The table below gives the distance to the site's neighbours and density of states near the Fermi level of 6 point defects in crystals that contain antimony. All values come from r2SCAN calculations carried out in VASP.

```
crystal    crystal structure                      defect  mean distance to neighbours (Å)  DOS within 0.4 eV of the Fermi level (states/eV per atom)
ScPd6Sb               P4/mmm  As-doped, cell of 32 atoms                            2.810                                                       0.45
TiSb2                 I4/mcm  Zr-doped, cell of 24 atoms                            2.990                                                       0.36
SrInCdSb2               P3m1                      25% Sn                            2.933                                                       0.22
Ga4Sb3P                P-43m                    8.33% Se                            2.593                                                       0.17
PtSb2                   Pa-3                    12.5% Bi                            2.796                                                       0.17
In5Sb4P                  R3m  Sn-doped, cell of 30 atoms                            2.781                                                       0.13
```

On the whole, the density of states near the Fermi level grows with the distance to the site's neighbours, although the trend admits exceptions. Compare Zr-doped TiSb2 with As-doped ScPd6Sb. The distance to the site's neighbours of Zr-doped TiSb2 is larger (2.990 Å against 2.810 Å), while its density of states near the Fermi level is lower (0.36 states/eV per atom against 0.45 states/eV per atom). As-doped ScPd6Sb shows the highest density of states near the Fermi level in the table (0.45 states/eV per atom), while Sn-doped In5Sb4P shows the lowest (0.13 states/eV per atom).